## Calculated densities of crystals of space group C2/m

Listed: densities of 18 crystals of space group C2/m, computed with PBE in the unnamed plane-wave code. The mean atomic mass is not a calculated result. It follows from the formula.

```
crystal	density (g/cm³)	mean atomic mass (u)
MnH4Cl2O2	2.10	18.0
Si3GeO8	4.67	23.7
Mn2P2O7	3.62	25.8
NaVO2	4.15	26.5
YSc5N6	4.57	33.1
FeNi5O6	6.44	37.1
AlInO3	5.17	38.0
Na2LiRh3O6	5.91	38.1
Zn6CdO7	6.86	44.0
Cd2Sb2O7	5.37	52.8
Ba2SrCa15	1.98	53.5
InCuO	5.93	64.8
HfWO4	9.15	71.1
Hf2Nb4C3	9.51	85.0
CuAgPd2	10.56	96.1
Hf2Ta5N7	14.59	97.1
CsYCd8	5.64	112.1
In	6.86	114.8
```

A tendency is seen: as the mean atomic mass rises, the density mostly rises with it. Compare Ba2SrCa15 (mean atomic mass 53.5 u, density 1.98 g/cm³) with Si3GeO8 (mean atomic mass 23.7 u, density 4.67 g/cm³). Ba2SrCa15 has the higher mean atomic mass, yet the lower density.

The density of Ba2SrCa15 is below that of Si3GeO8 in spite of heavier atoms. This follows from the larger volume per atom of Ba2SrCa15, 44.89 Å³ against 8.45 Å³, since density equals mean atomic mass divided by volume per atom. Of all entries, Hf2Ta5N7 has the highest density (14.59 g/cm³) and Ba2SrCa15 the lowest (1.98 g/cm³).

PBE usually overestimates volumes slightly, and densities are then slightly too low.